**Point defects in crystals that contain molybdenum: density of states near the Fermi level and substitution energy**

The density of states near the Fermi level and substitution energy given here for 10 point defects in crystals that contain molybdenum are computed values. They come from rev-vdW-DF2 calculations carried out with Quantum ESPRESSO.

| crystal | crystal structure | defect | DOS within 0.4 eV of the Fermi level (states/eV per atom) | substitution energy (eV) |
|---|---|---|---|---|
| TiMoTe4 | P-6m2 | As-doped, cell of 24 atoms | 0.41 | 0.8 |
| MoSnSe4 | P-6m2 | As-doped, cell of 24 atoms | 0.35 | 1.0 |
| ZrMoS4 | P-6m2 | Bi-doped, cell of 24 atoms | 0.41 | 3.7 |
| TiMoTe2S2 | P3m1 | Cl-doped, cell of 24 atoms | 0.64 | 0.5 |
| TaMoSe4 | P-6m2 | S-doped, cell of 24 atoms | 0.36 | -0.4 |
| NbWMo2Se8 | P-6m2 | S-doped, cell of 36 atoms | 0.25 | -0.6 |
| MoTeSe | Pm | Br-doped, cell of 24 atoms | 0.35 | -0.3 |
| TiMoS4 | P-6m2 | Bi-doped, cell of 24 atoms | 0.46 | 5.3 |
| MoPI | P6_3mc | Te-doped, cell of 24 atoms | 0.28 | -0.2 |
| NbMoSe4 | P-6m2 | W-doped, cell of 24 atoms | 0.40 | 0.4 |

- Of all crystals listed, Bi-doped TiMoS4 has the highest substitution energy (5.3 eV). S-doped NbWMo2Se8 has the lowest substitution energy (-0.6 eV).
- There is a tendency for density of states near the Fermi level and substitution energy to move in the same direction. Crystals with a higher density of states near the Fermi level mostly show a higher substitution energy.
- Cl-doped TiMoTe2S2 and Bi-doped ZrMoS4 run against this trend. Cl-doped TiMoTe2S2 has the higher density of states near the Fermi level (0.64 states/eV per atom against 0.41 states/eV per atom). Yet its substitution energy is lower, at 0.5 eV against 3.7 eV.
- Another exception is found for W-doped NbMoSe4 and As-doped MoSnSe4. The density of states near the Fermi level of W-doped NbMoSe4 is higher, at 0.40 states/eV per atom compared with 0.35 states/eV per atom for As-doped MoSnSe4. Yet the substitution energy of W-doped NbMoSe4 is lower, at 0.4 eV compared with 1.0 eV.

The defect energies refer to neutral defects. Atoms are taken from or given to the pure elements.